Using MACE at the MACE-MPA-0 level, we have calculated the mean nearest-neighbour distance and formation energy of 13 crystals that contain indium. The results are collected in the table below. The mean atomic mass listed in the table is obtained from the composition alone and not from the calculations.

```
crystal         structure  mean atomic mass (u)  mean nearest-neighbour distance (Å)  formation energy (eV/atom)
In3Au8Bi            P-6m2                   177                               2.8414                     -0.0571
InCuTe2             I-42d                   108                               2.6721                     -0.3029
ZnIn4CdS8           F-43m                    64                               2.5215                     -0.6129
InCo4Ni2Sb           R-3m                    74                               2.5141                      0.1250
InCd2N               Cmcm                    88                               2.4938                      0.3910
Ga3In3AsP5             Cm                    65                               2.4554                     -0.2834
LaSc2InO6              R3                    44                               2.1403                     -3.0448
Sc3Al2InN6           Pmm2                    32                               2.1340                     -1.2539
YScAlInN4              Pm                    41                               2.1056                     -1.0482
ScIn2BN4             C2/m                    43                               2.0593                      0.0880
AlIn2AsN4             I-4                    48                               2.0181                     -0.0579
Zn3Al2GaIn3O12         Cm                    41                               1.9776                     -2.0561
TaInSi2O8           I-4m2                    40                               1.7243                     -2.6327
```

On the whole, the data show a positive tendency, with a larger mean nearest-neighbour distance mostly found alongside a higher mean atomic mass. AlIn2AsN4 and Sc3Al2InN6 run counter to this tendency. The mean atomic mass of AlIn2AsN4 (48 u) exceeds that of Sc3Al2InN6 (32 u), whereas the mean nearest-neighbour distance of AlIn2AsN4 (2.0181 Å) is smaller than that of Sc3Al2InN6 (2.1340 Å). Values of the mean nearest-neighbour distance range from 1.7243 Å for TaInSi2O8 to 2.8414 Å for In3Au8Bi.